## Volume per atom and formation energy for a set of crystals of three elements

The table below lists the volume per atom and formation energy of 8 crystals of three elements, all calculated at the rev-vdW-DF2 level with VASP.

```
crystal          volume per atom (Å³)  formation energy (eV/atom)
ZrVSe4 (P-6m2)                 22.611                     −0.9064
AlPbTe3 (P-31m)                31.829                     −0.1355
ZnSiO3 (R3m)                   10.628                     −1.8092
W4Se7S (Cm)                    20.340                     −0.6003
In2PCl (P-6m2)                 34.075                     −0.2619
GaBN2 (C2/m)                   11.428                     −0.5155
TaW3Te8 (Imm2)                 25.738                     −0.1120
ScB7N8 (Imm2)                   9.638                     −0.7803
```

At 34.075 Å³, the volume per atom of In2PCl is the largest in the table, whereas that of ScB7N8, at 9.638 Å³, is the smallest. Taken as a whole, the table shows the formation energy increasing with the volume per atom, albeit not in every case. Compare ZrVSe4 with GaBN2: the volume per atom is larger for ZrVSe4 (22.611 Å³, against 11.428 Å³), whereas the formation energy is lower (−0.9064 eV/atom, against −0.5155 eV/atom). The tendency is also broken by In2PCl and TaW3Te8. Of the two, In2PCl has the larger volume per atom, 34.075 Å³ as against 25.738 Å³, while its formation energy (−0.2619 eV/atom) is nonetheless lower than that of TaW3Te8 (−0.1120 eV/atom).